### Computed effective electron mass and band gap of selected crystals that contain oxygen

The table below gives the effective electron mass and band gap of 10 crystals that contain oxygen, calculated with r2SCAN in VASP. These calculations start from structures that had already been relaxed with PBEsol. Mean atomic masses are derived from the formulas and are not outputs of the calculations.

```
crystal     structure  electron mass (mₑ)  mean atomic mass (u)  band gap (eV)
SrCaSn2O6       Fm-3m                 0.2                  46.1          2.372
ZrHfPb2O6       Fm-3m                 0.3                  78.0          2.897
SnSiO4           Pnc2                 0.3                  35.1          3.172
HfGe2SnO8         I-4                 0.3                  47.5          3.093
Mg5ZnO6          Cmmm                 0.3                  23.6          3.548
BaCaZrHfO6       Pmmm                 0.5                  54.3          3.976
SiO2           I4/mmm                 0.6                  20.0          6.027
La2ZrPbO6      P2_1/c                 0.7                  67.2          1.292
NiSiBi2O6          R3                 1.2                  60.1          2.532
HfTi2SnO8          P2                 1.4                  43.4          3.555
```

There is no clear connection between the effective electron mass and the band gap of these crystals. The largest effective electron mass in the table belongs to HfTi2SnO8, at 1.4 mₑ, and the smallest to SrCaSn2O6, at 0.2 mₑ.

Calculations of this kind do not show whether all of these crystals can be made, and some of them exist only on paper.